### Computed effective hole mass and minimum direct gap of selected crystals that contain titanium

For 8 crystals that contain titanium, the effective hole mass and minimum direct gap were calculated with r2SCAN+rVV10 using the unnamed code. The results are given in the table. The structures used in these calculations had previously been relaxed with PBEsol. The mean atomic mass is not a calculated result but follows directly from the chemical formula.

```
crystal	hole mass (mₑ)	mean atomic mass (u)	minimum direct gap (eV)
HfTiSi4N8 (Pm)	1.3	32	2.559
Zr2TiPb3O9 (Amm2)	0.6	66	3.258
ZrTi3O8 (Pmm2)	1.5	30	3.399
Zr2TiSn3O9 (Amm2)	0.5	49	2.570
Zr2TiGe3O9 (Amm2)	0.8	39	2.989
Sr3Zr2TiO9 (Cmmm)	1.4	42	3.342
Zr2Hf2TiO10 (R-3m)	0.9	50	2.476
Ti2SnPbO6 (P4/mmm)	0.4	52	1.478
```

For most pairs of crystals in the table, the one with the larger effective hole mass has the lower mean atomic mass. An exception is Zr2TiPb3O9: its effective hole mass is larger than that of Zr2TiSn3O9 (0.6 mₑ against 0.5 mₑ), yet its mean atomic mass is higher (66 u against 49 u). The effective hole mass ranges from 0.4 mₑ for Ti2SnPbO6 to 1.5 mₑ for ZrTi3O8.